## Formation energy and net spin moment per atom of crystals of three elements

The table lists formation energy and net spin moment per atom for 13 crystals of three elements. All values were calculated with PBE in VASP 6.6.1.

| crystal | structure | formation energy (eV/atom) | net moment per atom (μB) |
|---|---|---|---|
| LaMn3In6 | P2_1/m | -0.039 | 0.0 |
| SrMn12Fe | Fm-3c | 0.227 | 0.0 |
| Ni5SiAs3 | C2/c | -0.139 | 0.0 |
| Nb6Co16Ge7 | Fm-3m | -0.296 | 0.0 |
| Ca3Li10Fe2 | P6_3/mmc | 0.166 | 0.3 |
| Lu3Fe4Sn4 | Immm | -0.238 | 0.8 |
| SrNi2Si4 | Fddd | -0.276 | 0.0 |
| CaCo6As4 | P-6m2 | -0.388 | 0.0 |
| LiMnP2 | P2_1/c | -0.329 | 0.0 |
| Mg4CoO5 | Immm | -2.298 | 0.3 |
| BaCo6As4 | P-6m2 | -0.223 | 0.0 |
| Fe4IrPb7 | Cm | 0.279 | 0.0 |
| Co4NiRh2 | Imm2 | 0.052 | 1.1 |

Net spin moment per atom and formation energy show no clear relation in this table. The highest formation energy belongs to Fe4IrPb7 (0.279 eV/atom), and the lowest formation energy to Mg4CoO5 (-2.298 eV/atom). The crystals that contain cobalt, 5 of them, have a mean formation energy of -0.631 eV/atom. For those that do not, it is -0.044 eV/atom.